The table lists the volume per atom and density of 19 crystals of space group Pmm2, calculated with PBEsol in the unnamed code.

| crystal | volume per atom (Å³) | density (g/cm³) |
|---|---|---|
| Mg6GaSb | 21.55 | 3.2 |
| RbLaSeO | 31.17 | 4.3 |
| ZrHfSn2O8 | 20.45 | 4.3 |
| Ba2MgInSi2 | 29.58 | 4.4 |
| Ga3In3Sb2As2P2 | 26.34 | 5.3 |
| HfTi3Se5O3 | 18.68 | 5.7 |
| RbKAg8Te3Se3 | 24.81 | 6.7 |
| Na2AgAuTeSe | 22.89 | 6.7 |
| BaSrHfTiO6 | 13.24 | 6.9 |
| Ni5PdSi5Ge | 12.04 | 7.0 |
| Ti2WMoSi4 | 14.32 | 7.1 |
| CoPtIrRuSi8 | 14.50 | 7.4 |
| Zn3CdAg3Sn | 17.83 | 8.7 |
| Nb5VCoRh | 15.68 | 9.0 |
| ZrHf2TaSi4 | 16.87 | 9.1 |
| Hf4TeO7 | 13.91 | 9.5 |
| FeNi4Pd2Pt | 12.27 | 11.8 |
| Ni3Au3Sn2 | 15.61 | 13.4 |
| InAu3 | 18.13 | 16.2 |

- RbLaSeO has the largest volume per atom in the table, 31.17 Å³, and Ni5PdSi5Ge the smallest, 12.04 Å³.
- Crystals with a larger volume per atom mostly have a lower density.
- Compare InAu3 with Ni5PdSi5Ge: InAu3 has the larger volume per atom (18.13 Å³ versus 12.04 Å³) but the higher density (16.2 g/cm³ versus 7.0 g/cm³).
- We compare the two factors of the density. The volume per atom of InAu3 is larger, which lowers its density, but its mean atomic mass of 176.4 u exceeds the 51.1 u of Ni5PdSi5Ge by enough that InAu3 is still the denser crystal.
- Zn3CdAg3Sn and InAu3 match closely in volume per atom, 17.83 Å³ against 18.13 Å³, but not in density, 8.7 g/cm³ against 16.2 g/cm³.
- The mean volume per atom is 24.39 Å³ for the 4 crystals that contain selenium and 17.49 Å³ for all others.